# Substitution energy, change in volume per atom and distance to the site's neighbours of silver-doped crystals that contain iridium, a worked exercise

We begin with a table of 6 silver-doped crystals that contain iridium, giving the substitution energy, change in volume per atom and distance to the site's neighbours of each as calculated with MACE-MPA-0 in the program MACE.

```
crystal      crystal structure                                                               defect  substitution energy (eV)  change in volume (%)  mean distance to neighbours (Å)
PtIrMo6                   Pm-3                                           Ag-doped, cell of 32 atoms                      2.16                 0.360                            2.821
Ni2PtIrSi4                  Pm                                           Ag-doped, cell of 32 atoms                      1.98                 2.063                            2.698
Al4NiPtIrRu               Pmmm                                           Ag-doped, cell of 32 atoms                      1.90                 0.527                            2.823
IrRu                      R-3m                                           Ag-doped, cell of 32 atoms                      1.86                 0.316                            2.758
PtIr3                     Cmmm                                           Ag-doped, cell of 32 atoms                      1.18                 0.197                            2.752
PdIr2                   I4/mmm  Ag-doped, −0.8% biaxial strain in the (001) plane, cell of 27 atoms                      1.02                 0.349                            2.751
```

As a general tendency, where the change in volume per atom is larger, the substitution energy is higher too. This does not hold for every pair. Although the change in volume per atom of Ag-doped Ni2PtIrSi4 (2.063 %) is larger than that of Ag-doped PtIrMo6 (0.360 %), the substitution energy of Ag-doped Ni2PtIrSi4 is lower: 1.98 eV against 2.16 eV. The largest change in volume per atom in the table belongs to Ag-doped Ni2PtIrSi4, at 2.063 %, and the smallest to Ag-doped PtIr3, at 0.197 %. We treat the defects as neutral and quote their energies for exchange of atoms with the pure elements.